Computed interlayer binding energy, mean nearest-neighbour distance and layer spacing for a set of sheets that contain sulfur

For 9 sheets that contain sulfur, the interlayer binding energy, mean nearest-neighbour distance and layer spacing were calculated with PET-MAD-S 1.6+D3(BJ), using UPET 0.3.1. The table collects the results.

```
crystal,form,binding energy of the two layers (J/m²),mean nearest-neighbour distance (Å),layer spacing (Å)
ZrSeS,"turned 180°, S over Se",0.232,2.6078,6.54
GaSbSe2S,"parallel, Se over Se",0.385,2.6207,9.14
ZrS2,"parallel, S over a deeper S",0.337,2.5672,5.78
BiSbS3,"parallel, S over Bi",0.334,2.7275,9.33
HfS2,"turned 180°, S over S",0.225,2.5407,6.38
In2SeS,"parallel, Se over a hollow",0.296,2.5838,8.24
MoS2,"turned 180°, S over Mo",0.431,2.4043,6.16
As2Te2S,"parallel, Te over S",0.345,2.7579,9.78
GaInS2,"parallel, S over a hollow",0.302,2.4326,7.93
```

The layer spacing ranges from 5.78 Å for ZrS2 to 9.78 Å for As2Te2S. As a rule, though not without exceptions, a larger layer spacing goes with a larger mean nearest-neighbour distance in this table. GaInS2 and ZrS2 go against the tendency. With 7.93 Å against 5.78 Å, the layer spacing of GaInS2 is larger, while its mean nearest-neighbour distance, 2.4326 Å, is smaller than that of ZrS2, 2.5672 Å.